The formation energy and elastic constant C12 of crystals of space group P6/mmm from calculation

The table lists the calculated formation energy and elastic constant C12 of 16 crystals of space group P6/mmm, obtained with PET-OMAD-S in UPET 0.3.1.

| crystal | formation energy (eV/atom) | C12 (GPa) |
|---|---|---|
| Zn2Cd | 0.0913 | 76 |
| NaCdC12 | 0.0182 | 106 |
| SrIn2 | −0.4448 | 23 |
| AlB2 | −0.0394 | 97 |
| HfB2 | −1.0472 | 48 |
| HfNbB4 | −0.9278 | 70 |
| TaB2 | −0.7194 | 123 |
| LaMg3Si2 | −0.1827 | 45 |
| BaSi2 | −0.3916 | 56 |
| SrZn5 | −0.2155 | 41 |
| NbB2 | −0.7843 | 99 |
| LuH2Cl | −0.9634 | 44 |
| VB2 | −0.7964 | 128 |
| SrGa2Ir3 | −0.4603 | 93 |
| Zr5Hf | −0.0181 | 72 |
| CaHg5 | −0.1951 | 37 |

VB2 has the highest elastic constant C12 in the table (128 GPa), and SrIn2 has the lowest elastic constant C12 (23 GPa). The data show no clear connection between the elastic constant C12 and the formation energy.